# Results for point defects in crystals that contain tin: outward shift of the neighbours and gap between filled and empty levels

The table below lists 7 point defects in crystals that contain tin with their outward shift of the neighbours and gap between filled and empty levels. All values were calculated with PBE+D3(BJ) in VASP.

```
crystal    crystal structure                                                                         defect  mean outward shift of neighbours (Å)  gap between filled and empty levels (eV)
PtSnS4                  P2/m   S-on-Pt antisite, −2.25% biaxial strain in the (001) plane, cell of 24 atoms                                 0.185                                     0.779
PtSn3Se8                P2/m                                     Se vacancy (site 3 of 4), cell of 23 atoms                                 0.021                                     0.349
HfSnSe2S2               P2/m                                             S-on-Sn antisite, cell of 24 atoms                                -0.086                                     0.297
TiSnSeS3                P3m1  Ti-on-Sn antisite, +1.6% biaxial strain in the (0001) plane, cell of 24 atoms                                -0.100                                     0.000
MgSnO2                P2_1/m                                     O vacancy (next to 4 Sn), cell of 31 atoms                                -0.086                                     1.114
Sn3Se4S2                P3m1                                     Sn vacancy (site 3 of 3), cell of 35 atoms                                -0.263                                     0.200
ZnSnTeSe                 R3m                                                   Se vacancy, cell of 27 atoms                                -0.202                                     0.113
```

Crystals with a larger outward shift of the neighbours mostly have a larger gap between filled and empty levels as well. This does not hold for the Ti-on-Sn antisite in TiSnSeS3 and the Sn vacancy in Sn3Se4S2. The outward shift of the neighbours of the Ti-on-Sn antisite in TiSnSeS3 is larger (-0.100 Å against -0.263 Å), but its gap between filled and empty levels of 0.000 eV is smaller than the 0.200 eV of the Sn vacancy in Sn3Se4S2. Looking at the outward shift of the neighbours column, the values range from -0.263 Å for the Sn vacancy in Sn3Se4S2 up to 0.185 Å for the S-on-Pt antisite in PtSnS4.